In this example we computed the mean nearest-neighbour distance and bulk modulus of 12 crystals of space group P2/m. Every calculation used PET-OMAD-S and was run in UPET 0.3.1.

```
crystal       mean nearest-neighbour distance (Å)  bulk modulus (GPa)
TaAsP                                        2.52                 147
ScAl2GaN4                                    2.07                 213
BaCaSi4                                      2.62                  58
Hf5Nb3N8                                     2.19                 265
Zr4Si3Ge                                     2.73                 118
Sc8AlInN10                                   2.20                 196
NaScZn4N4                                    2.06                 126
GePb3                                        2.96                  38
Hf4Si3Ge                                     2.70                 128
Y6ScGaN8                                     2.34                 167
Sc4Al2GaInN8                                 2.14                 201
YScAlN3                                      2.18                 190
```

Of all the crystals, GePb3 had the largest mean nearest-neighbour distance (2.96 Å), while NaScZn4N4 had the smallest (2.06 Å). When we sorted the crystals by mean nearest-neighbour distance, the bulk modulus mostly went the other way: where the mean nearest-neighbour distance was larger, the bulk modulus was usually lower. The trend did not hold for every pair. Sc8AlInN10 had the larger mean nearest-neighbour distance (2.20 Å against 2.06 Å), yet its bulk modulus (196 GPa) was higher than that of NaScZn4N4 (126 GPa).